# The maximum zone-centre phonon frequency without LO shift and static permittivity of crystals that contain lanthanum

For 17 crystals that contain lanthanum, the maximum zone-centre phonon frequency without LO shift and static permittivity were computed with r2SCAN in the unnamed code, and the results appear in the table.

\begin{tabular}{lrrr}
\hline
crystal & structure & max. phonon at Γ, no LO shift (cm⁻¹) & static relative permittivity \\
\hline
LaAsO4 & I4\_1/amd & 854.39 & 10.5 \\
La2SiGeO7 & Cm & 969.27 & 11.3 \\
LaAgO2 & P6\_3/mmc & 621.63 & 11.5 \\
LaClO & P4/nmm & 463.72 & 15.2 \\
La2O3 & Ia-3 & 512.32 & 17.3 \\
LaNbS4 & I4\_1/a & 422.82 & 21.1 \\
LaYO3 & P-3m1 & 550.99 & 24.0 \\
La2MgSiO6 & R-3 & 771.98 & 24.6 \\
La2MgGeO6 & R-3 & 725.43 & 25.7 \\
LaAlO3 & R-3c & 767.22 & 26.9 \\
LaGaO3 & R-3c & 718.85 & 30.7 \\
La2AlInO6 & R-3 & 705.09 & 30.8 \\
La3NbO7 & Pnma & 820.97 & 31.8 \\
Ba2LaSbO6 & Fm-3m & 750.34 & 36.8 \\
Ba2LaTaO6 & C2/m & 783.68 & 38.3 \\
LaTaO4 & Cmc2\_1 & 828.40 & 47.0 \\
Ba2LaNbO6 & C2/m & 763.34 & 47.5 \\
\hline
\end{tabular}

Knowing the maximum zone-centre phonon frequency without LO shift of a crystal here said little about its static permittivity.

Not all of these crystals were necessarily makeable, and calculations like these could not tell. Some existed only on paper.